Maximum zone-centre phonon frequency without LO shift and minimum direct gap of crystals of space group R-3m

The maximum zone-centre phonon frequency without LO shift and minimum direct gap shown here were calculated for 13 crystals of space group R-3m with the unnamed plane-wave code at the r2SCAN level.

```
crystal,"max. phonon at Γ, no LO shift (cm⁻¹)",minimum direct gap (eV)
Sr3Nb2O8,880.6,5.010
Cs2BrF,152.3,4.974
Sr3V2O8,900.2,4.253
NaLuS2,290.1,3.667
GaAlN2,714.9,3.582
Cs4HfGeCl12,325.0,3.030
MgHfN2,661.0,2.767
BaSrTe2,133.0,2.576
Al4C3,883.4,2.401
InAgO2,611.6,1.505
MgS2,522.4,1.431
InCuO2,671.9,1.181
SnPb6Se7,153.8,0.476
```

Sr3V2O8 and BaSrTe2 mark the two ends of the range in maximum zone-centre phonon frequency without LO shift, with 900.2 cm⁻¹ and 133.0 cm⁻¹. No consistent trend connects the minimum direct gaps to the maximum zone-centre phonon frequencies without LO shift in this set.